**Crystals of two elements: calculated mean nearest-neighbour distance, density and density of states near the Fermi level**

The table below lists the mean nearest-neighbour distance, density and density of states near the Fermi level of 17 crystals of two elements, all calculated with AM05 in VASP.

```json
[
  {"crystal": "CaGe2", "structure": "R-3m", "mean nearest-neighbour distance (Å)": 2.72, "density (g/cm³)": 4.34, "DOS within 0.2 eV of the Fermi level (states/eV per atom)": 0.18},
  {"crystal": "Zn3As2", "structure": "Pn-3m", "mean nearest-neighbour distance (Å)": 2.53, "density (g/cm³)": 5.76, "DOS within 0.2 eV of the Fermi level (states/eV per atom)": 0.20},
  {"crystal": "HfRu", "structure": "CsCl type", "mean nearest-neighbour distance (Å)": 2.77, "density (g/cm³)": 14.18, "DOS within 0.2 eV of the Fermi level (states/eV per atom)": 0.23},
  {"crystal": "AlAg7", "structure": "Fm-3m", "mean nearest-neighbour distance (Å)": 2.85, "density (g/cm³)": 9.88, "DOS within 0.2 eV of the Fermi level (states/eV per atom)": 0.23},
  {"crystal": "Ag3Sb", "structure": "Pmm2", "mean nearest-neighbour distance (Å)": 2.90, "density (g/cm³)": 9.83, "DOS within 0.2 eV of the Fermi level (states/eV per atom)": 0.28},
  {"crystal": "Al2Cu", "structure": "I4/mcm", "mean nearest-neighbour distance (Å)": 2.51, "density (g/cm³)": 4.51, "DOS within 0.2 eV of the Fermi level (states/eV per atom)": 0.34},
  {"crystal": "Ag3Sb", "structure": "P-6m2", "mean nearest-neighbour distance (Å)": 2.89, "density (g/cm³)": 9.63, "DOS within 0.2 eV of the Fermi level (states/eV per atom)": 0.34},
  {"crystal": "NbN", "structure": "Cm", "mean nearest-neighbour distance (Å)": 2.10, "density (g/cm³)": 7.50, "DOS within 0.2 eV of the Fermi level (states/eV per atom)": 0.39},
  {"crystal": "Ga4Pb", "structure": "P4/nbm", "mean nearest-neighbour distance (Å)": 2.80, "density (g/cm³)": 7.55, "DOS within 0.2 eV of the Fermi level (states/eV per atom)": 0.45},
  {"crystal": "Al2W", "structure": "Cmmm", "mean nearest-neighbour distance (Å)": 2.65, "density (g/cm³)": 8.84, "DOS within 0.2 eV of the Fermi level (states/eV per atom)": 0.64},
  {"crystal": "AuPd", "structure": "CsCl type", "mean nearest-neighbour distance (Å)": 2.73, "density (g/cm³)": 16.02, "DOS within 0.2 eV of the Fermi level (states/eV per atom)": 0.65},
  {"crystal": "TaAl2", "structure": "P6_222", "mean nearest-neighbour distance (Å)": 2.71, "density (g/cm³)": 7.92, "DOS within 0.2 eV of the Fermi level (states/eV per atom)": 0.68},
  {"crystal": "LaZn2", "structure": "Imma", "mean nearest-neighbour distance (Å)": 2.76, "density (g/cm³)": 7.04, "DOS within 0.2 eV of the Fermi level (states/eV per atom)": 0.81},
  {"crystal": "MnN", "structure": "wurtzite", "mean nearest-neighbour distance (Å)": 1.84, "density (g/cm³)": 6.00, "DOS within 0.2 eV of the Fermi level (states/eV per atom)": 0.82},
  {"crystal": "CoGe", "structure": "CsCl type", "mean nearest-neighbour distance (Å)": 2.49, "density (g/cm³)": 9.16, "DOS within 0.2 eV of the Fermi level (states/eV per atom)": 0.88},
  {"crystal": "Mg3Sc", "structure": "Cu3Au type", "mean nearest-neighbour distance (Å)": 3.17, "density (g/cm³)": 2.17, "DOS within 0.2 eV of the Fermi level (states/eV per atom)": 0.90},
  {"crystal": "AlPd7", "structure": "Fm-3m", "mean nearest-neighbour distance (Å)": 2.73, "density (g/cm³)": 11.18, "DOS within 0.2 eV of the Fermi level (states/eV per atom)": 1.32}
]
```

The density of states near the Fermi level does not follow the mean nearest-neighbour distance in any recognisable way across this set. The density of states near the Fermi level spans a range from 0.18 states/eV per atom for CaGe2 to 1.32 states/eV per atom for AlPd7. A useful split is between the 3 crystals that contain silver and the others. The mean density of states near the Fermi level is 0.28 states/eV per atom for the former and 0.61 states/eV per atom for the latter. It is instructive to look at HfRu and LaZn2. Their mean nearest-neighbour distance hardly differs (2.77 Å, 2.76 Å), but the density of states near the Fermi level of HfRu is 0.23 states/eV per atom and that of LaZn2 is 0.81 states/eV per atom.